### Mean nearest-neighbour distance and density for a set of crystals that contain hafnium

We calculated the mean nearest-neighbour distance and density of 9 crystals that contain hafnium with PET-OMAD-S, using UPET 0.3.1, and collected the results in the table below. The mean atomic mass column is derived from the formula alone and is not part of the computed results.

```
crystal	structure	mean nearest-neighbour distance (Å)	density (g/cm³)	mean atomic mass (u)
HfSi4CN8	Pm	1.67	4.578	29.6
HfGe5N8	Pm	1.85	5.935	46.7
HfTi3Si4	Pm	2.49	5.971	54.3
Zr2Hf2CN3	R3m	2.26	10.433	74.2
ZrHfSn2Pb4O12	Amm2	2.13	9.085	76.4
Hf3Nb2C5	R-3m	2.26	11.102	78.1
Hf3NbN4	Pm-3m	2.23	12.735	85.6
Hf3TiS4	Fmm2	2.54	9.149	88.9
Zr3Hf	P6_3/mmc	3.12	8.428	113.0
```

On the whole, the mean atomic mass goes up with the mean nearest-neighbour distance: where the mean nearest-neighbour distance is larger, the mean atomic mass is mostly higher too. For HfTi3Si4 against Hf3NbN4 it works the other way: the larger mean nearest-neighbour distance belongs to HfTi3Si4 (2.49 Å against 2.23 Å), but the mean atomic mass of HfTi3Si4 is lower (54.3 u against 85.6 u). Of all the crystals listed, Zr3Hf has the largest mean nearest-neighbour distance at 3.12 Å, while HfSi4CN8 has the smallest at 1.67 Å.